Results for crystals of three elements: band gaps

Calculations with LAK in VASP have given us the band gaps of 11 crystals of three elements, which are set out in the table below. We took the crystal structures as relaxed earlier with r2SCAN. No calculation stands behind the mean atomic mass, which we obtained from the formula of each crystal.

```
crystal    structure  band gap (eV)  mean atomic mass (u)
Nb3AsP2           Cm           0.00                    69
RbAsF6           R-3           6.60                    34
In2GeTe4       I-4m2           0.00                   116
Si5GeSn2        Cmm2           0.68                    56
Si7SnC8           Cm           2.38                    26
In5AgTe3       P-62m           0.00                   118
Si6Ge5C           Cm           0.71                    45
Pd12Sn3Sb       Pmm2           0.00                   110
NaMgP         P6_3mc           1.72                    26
Zr3CN2         P-6m2           0.00                    52
AlIn3As4        Amm2           1.01                    84
```

On the whole, crystals with a higher mean atomic mass tend to have a smaller band gap, although the trend is not without exceptions. This tendency does not hold everywhere. AlIn3As4 has a higher mean atomic mass than Zr3CN2 (84 u against 52 u), yet its band gap of 1.01 eV is larger than the 0.00 eV of Zr3CN2.